Below are the effective electron mass and band gap of 8 crystals that contain caesium. The calculations used PBE as implemented in ABINIT 10.8.3. Structure relaxation was done separately, with PBEsol, before these runs. Mean atomic masses need no calculation of the kind above. They are read off the chemical formula.

\begin{tabular}{lrrrr}
\hline
crystal & structure & electron mass (mₑ) & mean atomic mass (u) & band gap (eV) \\
\hline
CsPbBrCl2 & Pmn2\_1 & 0.787 & 98 & 3.108 \\
Cs2SnI3Br3 & Fmm2 & 0.242 & 112 & 0.324 \\
CsAlO2 & Fd-3m & 0.346 & 48 & 4.549 \\
Cs2LiGaCl6 & R-3m & 0.806 & 56 & 3.141 \\
CsInCl4 & P4\_2/nmc & 0.613 & 65 & 3.829 \\
CsKPb2Cl6 & P4/mmm & 0.267 & 80 & 1.973 \\
CsKInAgCl6 & F-43m & 0.271 & 61 & 0.898 \\
Cs4SnS4 & P-43m & 0.568 & 87 & 2.409 \\
\hline
\end{tabular}

The effective electron mass ranges from 0.242 mₑ for Cs2SnI3Br3 to 0.806 mₑ for Cs2LiGaCl6. There is a tendency for the effective electron mass to be larger when the band gap is larger. CsAlO2 and CsPbBrCl2 go against this tendency. CsAlO2 has the larger band gap (4.549 eV against 3.108 eV), yet its effective electron mass is smaller: 0.346 mₑ against 0.787 mₑ.